Calculated transverse speed of sound and volume per atom of crystals of space group P3m1 that contain silicon

Below are calculated transverse speed of sound and volume per atom for 14 crystals of space group P3m1 that contain silicon. The method throughout is PBEsol, and the code is the unnamed code. The mean atomic mass is not a calculated result. It follows directly from the formula.

| crystal | mean atomic mass (u) | transverse speed of sound (km/s) | volume per atom (Å³) |
|---|---|---|---|
| Si3Ge3Sn2 | 67.4 | 2.9 | 24.433 |
| Si11Sn | 35.6 | 4.2 | 21.063 |
| HfWSi | 130.1 | 1.7 | 17.387 |
| TaNbSi | 100.6 | 2.0 | 17.191 |
| Si3Ge2SnC2 | 46.5 | 3.7 | 16.794 |
| Nb2CoNi2Si4 | 52.7 | 3.1 | 14.327 |
| SiPbC2 | 64.8 | 3.5 | 14.001 |
| CoNi2Mo2Si4 | 53.4 | 3.2 | 13.733 |
| TiTaSi2C4 | 41.6 | 3.7 | 11.905 |
| Mg4Si3SnN8 | 25.8 | 4.4 | 11.562 |
| V3WSi2C2 | 52.1 | 4.0 | 11.467 |
| TaSi3C4 | 39.2 | 4.5 | 11.287 |
| LiCoIrSi | 71.5 | 3.4 | 10.999 |
| TaSiN2 | 59.3 | 3.8 | 10.860 |

The highest transverse speed of sound belongs to TaSi3C4, with 4.5 km/s, and the lowest transverse speed of sound to HfWSi, with 1.7 km/s. There is a rough trend in the table: a higher transverse speed of sound mostly comes with a lower mean atomic mass.

An exception to watch for is SiPbC2. Its transverse speed of sound of 3.5 km/s is above the 3.1 km/s of Nb2CoNi2Si4, and still its mean atomic mass (64.8 u) is higher than that of Nb2CoNi2Si4 (52.7 u). We see the same kind of break with V3WSi2C2 and TiTaSi2C4 too. For transverse speed of sound, V3WSi2C2 has 4.0 km/s and TiTaSi2C4 has 3.7 km/s, so the transverse speed of sound of V3WSi2C2 is higher. For mean atomic mass, however, V3WSi2C2 has 52.1 u and TiTaSi2C4 has 41.6 u, which means the mean atomic mass of V3WSi2C2 is higher.